**Computed minimum direct gap, surface energy and electron affinity for films that contain strontium**

The table covers 12 films that contain strontium. Their minimum direct gap, surface energy and electron affinity were obtained from calculations with PBEsol in GPAW 26.7.0.

```
crystal,crystal structure,film,minimum direct gap (eV),surface energy (J/m²),electron affinity (eV)
SrMoSnO6(11-20),P312,8.0 Å,1.505,0.849,5.651
SrMg2Bi2(11-20),P-3m1,9.6 Å,0.730,0.579,3.365
SrF2(010),Pnma,3.8 Å,6.940,0.421,1.484
SrZnAsF(100),P4/nmm,8.1 Å,1.066,0.726,2.589
SrCaF4(101),P4/mmm,9.7 Å,6.491,0.377,1.333
SrTe(110),rock salt,9.4 Å,1.867,0.623,2.607
SrCuO2(001),Cmcm,3.9 Å,0.565,0.916,3.795
SrCaH4(010),Pmc2_1,20.8 Å,2.776,0.704,1.098
Sr2HfSnO6(100),I4/m,11.4 Å,2.771,1.292,3.375
SrCl2(111),fluorite,12.0 Å,5.531,0.204,1.985
SrCd2Sb2(11-20),P-3m1,4.7 Å,1.391,0.552,3.145
SrCu2SiS4(100),I-42m,12.3 Å,1.554,0.400,3.263
```

Across the table, the minimum direct gap largely falls as the electron affinity rises. Sr2HfSnO6(100) has a larger electron affinity than SrZnAsF(100), 3.375 eV against 2.589 eV, but a larger minimum direct gap, 2.771 eV against 1.066 eV. This runs against the trend. A further exception: SrMoSnO6(11-20) has the larger electron affinity (5.651 eV against 3.365 eV for SrMg2Bi2(11-20)), yet its minimum direct gap is larger (1.505 eV against 0.730 eV). The largest minimum direct gap belongs to SrF2(010) and the smallest minimum direct gap to SrCuO2(001). The 3 crystals that contain fluorine have a mean minimum direct gap of 4.832 eV. For the others, the mean is 2.077 eV.